Point defects in crystals that contain potassium: distance to the site's neighbours and change in volume per atom

The distance to the site's neighbours and change in volume per atom shown below were not measured but calculated, with PET-OMat-S in UPET, for 11 point defects in crystals that contain potassium.

```
crystal,crystal structure,defect,mean distance to neighbours (Å),change in volume (%)
KNa3Al2In2,P-4m2,"Pb-doped, cell of 32 atoms",3.3123,1.5
KBr,R-3m,"12.5% Ba, −2.4% biaxial strain in the (111) plane",3.3097,2.9
KCl,rock salt,"Se-doped, cell of 32 atoms",3.2255,1.9
K2LiAgS2,P-4m2,"Na-doped, cell of 24 atoms",3.1484,-1.6
KMgF3,cubic perovskite,"Ag-doped, cell of 35 atoms",2.8476,-0.7
KLiTe,P4/nmm,"12.5% Co, +1.5% biaxial strain in the (001) plane",2.7725,-0.7
K2PdBr4,P4/mmm,12.5% Sb,2.7616,0.9
K4HgAsP,R3m,"Si-doped, cell of 28 atoms",2.4603,0.6
KIr4O8,I4/m,12.5% F,2.2979,-0.5
K2NiF4,I4/mmm,"Cr-doped, cell of 28 atoms",2.0921,2.5
KNbO3,Amm2,"N-doped, cell of 40 atoms",1.9490,0.3
```

If we sort the table by distance to the site's neighbours, Pb-doped KNa3Al2In2 comes out on top with 3.3123 Å, and N-doped KNbO3 sits at the bottom with 1.9490 Å. The change in volume per atom and the distance to the site's neighbours do not seem to follow each other in any clear way for the crystals listed.